Below are elastic constant C44, density, Debye temperature and volume per atom for 10 elemental crystals. The values come from MACE-MPA-0 calculations run in MACE 0.3.16.

| crystal | C44 (GPa) | density (g/cm³) | elastic Debye temperature (K) | volume per atom (Å³) |
|---|---|---|---|---|
| Os (hcp) | 261 | 22.182 | 496.3 | 14.241 |
| Ru (hcp) | 188 | 12.105 | 580.2 | 13.865 |
| Be (hcp) | 161 | 1.929 | 1376.3 | 7.759 |
| Co (hcp) | 78 | 9.004 | 481.9 | 10.869 |
| Hf (hcp) | 57 | 13.218 | 230.9 | 22.423 |
| Cu (hcp) | 39 | 8.761 | 335.0 | 12.045 |
| Ac (fcc) | 23 | 8.348 | 144.2 | 45.159 |
| Al (P6_3/mmc) | 21 | 2.721 | 399.0 | 16.463 |
| V (bcc) | 7 | 6.397 | 255.3 | 13.223 |
| Te (Pm-3m) | 5 | 6.496 | 131.3 | 32.618 |

1376.3 K for Be is the highest Debye temperature listed. The lowest is 131.3 K, for Te. Crystals with a higher elastic constant C44 mostly have a higher Debye temperature as well. Against the trend, Hf has a higher elastic constant C44 than Al, 57 GPa against 21 GPa, and a Debye temperature that is lower, 230.9 K against 399.0 K.